The following table contains electron affinity and ionisation energy for 13 films that contain oxygen. The values were calculated with SIESTA 5.4.2 at the WC level.

| crystal | crystal structure | film | electron affinity (eV) | ionisation energy (eV) |
|---|---|---|---|---|
| K2HBrO(100) | P2_1/m | 12.6 Å | 0.6 | 4.28 |
| In2O3(0001) | R-3c | 9.7 Å | 5.6 | 7.04 |
| PbCO3(010) | Pnma | 7.7 Å | 3.3 | 6.59 |
| CO2(001) | P4_12_12 | 12.7 Å | 3.5 | 8.83 |
| LaVO4(100) | I4_1/amd | 3.8 Å | 3.3 | 6.69 |
| CaO2(010) | C2/c | 5.3 Å | 0.9 | 2.77 |
| CaZn3O4(010) | Amm2 | 11.8 Å | 3.9 | 5.31 |
| La3B3S2O7(010) | – | 8 Å, S at the surface | 3.0 | 5.06 |
| SnSiO4(010) | – | 10 Å, O at the surface | 6.1 | 7.09 |
| LiCuO2(100) | C2/m | 10.0 Å | 5.8 | 5.95 |
| Rh2O3(0001) | R-3c | 9.4 Å | 4.5 | 4.88 |
| YScO3(010) | P2_1/m | 5.6 Å | 0.8 | 4.22 |
| TiO2(100) | rutile | 11.6 Å | 5.5 | 7.51 |

Among the crystals listed, SnSiO4(010) has the largest electron affinity, at 6.1 eV, and K2HBrO(100) the smallest, at 0.6 eV. The ionisation energy is mostly higher where the electron affinity is larger. This tendency is not followed by LiCuO2(100) and CO2(001). Although LiCuO2(100) has the larger electron affinity (5.8 eV against 3.5 eV), its ionisation energy is lower (5.95 eV against 8.83 eV).